For 10 crystals of space group R-3m, the table gives the elastic constant C44 and effective electron mass as calculated with PBEsol in the unnamed code.

```
crystal,C44 (GPa),electron mass (mₑ)
LiSbSe2,24.2,0.2
CaZnO2,58.0,0.3
GaAgO2,16.5,0.3
BaHgSe2,1.2,0.3
YAuO2,8.9,0.4
CuBiO2,8.2,0.4
BaHgS2,1.1,0.4
HgCN2,7.6,0.5
Zr3Ge3N8,62.9,0.5
MgZn3C4N8,8.3,0.6
```

The values of effective electron mass and elastic constant C44 in the table appear unrelated.